**Table of density and formation energy for crystals that contain germanium**

The density and formation energy were calculated for 11 crystals that contain germanium. The method is PBEsol. The program is GPAW.

```
crystal         structure  density (g/cm³)  formation energy (eV/atom)
GaGe2Sb3Se8          C222              5.9                       −0.19
Ir3Mo3SiGe2           P-6             13.1                       −0.25
GeSn2C5              Pmm2              5.3                        0.71
GeTe            NiAs type              6.4                       −0.04
Ni3Pd2PtSiGe2          Pm             10.6                       −0.50
Co4SiGe3               R3              8.6                       −0.39
MgGeAsP        I2_12_12_1              3.6                       −0.26
Ni3Ge          Cu3Au type              9.4                       −0.34
ZrGeO4              P-4m2              6.0                       −2.40
Sc2HfGeO7              Cm              5.1                       −3.01
NiIrSiGe             P4mm             11.0                       −0.39
```

The largest value of the formation energy is 0.71 eV/atom, for GeSn2C5. The smallest is −3.01 eV/atom, for Sc2HfGeO7. The density varies without a clear pattern as the formation energy changes.